For 10 crystals that contain tin, we calculated density, maximum zone-centre phonon frequency without LO shift and mean nearest-neighbour distance with PBEsol as implemented in SIESTA 5.4.2, and the results are collected below.

```
crystal,density (g/cm³),"max. phonon at Γ, no LO shift (cm⁻¹)",mean nearest-neighbour distance (Å)
CdAuSn (P6_3/mmc),11.06,156.0,2.888
LiMgPtSn (F-43m),8.60,359.3,2.786
SnC (Pnnm),6.57,986.3,1.880
Ti3Sn (Cu3Au type),6.21,247.6,2.916
CdCu2SnTe4 (I-42m),6.08,197.3,2.623
SnP (rock salt),5.79,139.6,2.779
Sn2SeS (P4/mmm),5.64,100.4,2.950
GeSn (zinc blende),5.46,234.7,2.664
SiSn (Pmma),4.50,410.8,2.524
Si6SnPb (P-42m),4.27,453.5,2.455
```

Looking at the maximum zone-centre phonon frequency without LO shift, SnC sits at the top with 986.3 cm⁻¹, while Sn2SeS is at the bottom with 100.4 cm⁻¹. As a rule, crystals with a higher maximum zone-centre phonon frequency without LO shift here have a smaller mean nearest-neighbour distance, though not every pair follows it. The tendency does not hold for LiMgPtSn compared with CdCu2SnTe4. Although the maximum zone-centre phonon frequency without LO shift of LiMgPtSn is higher, at 359.3 cm⁻¹ against 197.3 cm⁻¹, its mean nearest-neighbour distance of 2.786 Å is larger than the 2.623 Å of CdCu2SnTe4.